## Computed formation energy, density and volume per atom of crystals that contain nickel

This page collects 8 crystals that contain nickel together with their formation energy, density and volume per atom, which we calculated with LDA using GPAW 26.7.0.

\begin{tabular}{lrrr}
\hline
crystal & formation energy (eV/atom) & density (g/cm³) & volume per atom (Å³) \\
\hline
NiCu3 (Cmmm) & 0.0048 & 9.7 & 10.680 \\
InNi (P6/mmm) & -0.2557 & 8.9 & 16.120 \\
NiRu3Si8 (Pm-3m) & -0.3607 & 5.7 & 14.139 \\
Hf2NiRuSi2 (R-3m) & -0.3989 & 9.6 & 16.575 \\
NiPtGe2 (Pmn2\_1) & -0.4315 & 11.5 & 14.392 \\
NbAlNi2 (Heusler) & -0.4725 & 7.8 & 12.641 \\
Al5Ni4Cu (P4/m) & -0.6203 & 6.2 & 11.588 \\
Al2NiPt (Heusler) & -0.8319 & 10.0 & 12.813 \\
\hline
\end{tabular}

In this table the density and the volume per atom show no clear relation to each other. The density of a crystal follows directly from two numbers: the mean atomic mass and the volume per atom. Dividing the first, in u, by the second, in Å³, and multiplying by 1.6605 gives g/cm³. NiCu3 and Hf2NiRuSi2 match closely in density (9.7 g/cm³ versus 9.6 g/cm³) but are well apart in volume per atom, where NiCu3 has 10.680 Å³ and Hf2NiRuSi2 has 16.575 Å³.